Selenium-doped crystals and their calculated gap between filled and empty levels, distance to the site's neighbours and change in volume per atom

The following table summarises the gap between filled and empty levels, distance to the site's neighbours and change in volume per atom of 13 selenium-doped crystals, each calculated with r2SCAN as implemented in the unnamed plane-wave code.

```
crystal     crystal structure                      defect  gap between filled and empty levels (eV)  mean distance to neighbours (Å)  change in volume (%)
GeN2                     Pa-3  Se-doped, cell of 24 atoms                                      0.00                             1.78                10.880
NbAlO4                   C2/m  Se-doped, cell of 48 atoms                                      2.78                             2.28                 3.074
CdAs2                  I4_122  Se-doped, cell of 24 atoms                                      0.00                             2.69                 1.148
GaInP2                     Cm  Se-doped, cell of 36 atoms                                      0.00                             2.57                 1.234
Al5GaAs6                 Pmm2  Se-doped, cell of 48 atoms                                      0.00                             2.56                 0.100
GaInO3               P6_3/mmc  Se-doped, cell of 30 atoms                                      1.46                             2.46                 5.503
HfNb3O6                   R-3  Se-doped, cell of 40 atoms                                      1.12                             2.55                 2.453
MgTe                      R3m  Se-doped, cell of 42 atoms                                      3.08                             2.62                -1.176
MgTi2O5                  Cmcm  Se-doped, cell of 48 atoms                                      2.09                             2.46                 3.034
CdCu2SiTe4              I-42m  Se-doped, cell of 32 atoms                                      0.69                             2.49                -1.323
AlGa2As2P                P3m1  Se-doped, cell of 24 atoms                                      0.00                             2.55                 1.055
CuBC4N4                 P-43m  Se-doped, cell of 40 atoms                                      0.00                             1.68                 3.883
GaN                  wurtzite  Se-doped, cell of 36 atoms                                      0.66                             2.20                 2.202
```

In most cases, a larger change in volume per atom goes together with a smaller distance to the site's neighbours. A comparison of Se-doped CdAs2 with Se-doped CdCu2SiTe4 runs against this tendency: Se-doped CdAs2 has a larger change in volume per atom (1.148 % against -1.323 %), and yet its distance to the site's neighbours, 2.69 Å, is larger than the 2.49 Å of Se-doped CdCu2SiTe4. Of all entries, Se-doped GeN2 shows the largest change in volume per atom, at 10.880 %, while Se-doped CdCu2SiTe4 shows the smallest change in volume per atom, at -1.323 %. For the 3 crystals that contain nitrogen, the mean change in volume per atom comes to 5.655 %. The other crystals give a mean of 1.510 %.